Formation energy and maximum zone-centre phonon frequency without LO shift of crystals that contain silver

The table below lists the formation energy and maximum zone-centre phonon frequency without LO shift of 15 crystals that contain silver, all calculated with PET-MAD-S 1.6 in UPET 0.3.1.

| crystal | structure | formation energy (eV/atom) | max. phonon at Γ, no LO shift (cm⁻¹) |
|---|---|---|---|
| Cu2AgPt | I4/mmm | -0.048 | 213.9 |
| CuAg2Sn | Pmmn | 0.085 | 169.0 |
| AlCu2Ag | F-43m | -0.054 | 263.8 |
| AgSbS | Pnma | -0.143 | 337.1 |
| GaIn3Ag3Sb | Pm | 0.050 | 158.8 |
| InCuAg2 | Pmm2 | 0.025 | 177.3 |
| NaAlAg3 | P6/mmm | -0.030 | 302.1 |
| InAgSn | R3m | 0.119 | 113.6 |
| K2AgBr3 | P-3m1 | -1.556 | 162.3 |
| Ag4PbP10 | R3m | -0.082 | 453.3 |
| Li2AgF3 | I4/mmm | -2.336 | 472.6 |
| AgAu2Pt | F-43m | 0.063 | 144.2 |
| Li4CuAgP2 | R3m | -0.519 | 450.9 |
| Ag2BrCl | P4/nmm | -0.588 | 184.9 |
| BaTiAg2Se4 | I222 | -1.155 | 323.9 |

The maximum zone-centre phonon frequency without LO shift ranges from 113.6 cm⁻¹ for InAgSn up to 472.6 cm⁻¹ for Li2AgF3. Crystals with a higher formation energy tend to have a lower maximum zone-centre phonon frequency without LO shift. Not every pair follows the trend. Compare NaAlAg3 and K2AgBr3: the formation energy is -0.030 eV/atom for NaAlAg3 and -1.556 eV/atom for K2AgBr3, while the maximum zone-centre phonon frequency without LO shift is 302.1 cm⁻¹ and 162.3 cm⁻¹, so here the maximum zone-centre phonon frequency without LO shift is higher for the crystal whose formation energy is higher. Calculations of this kind do not show whether all of these crystals can actually be made, and some of them exist only on paper.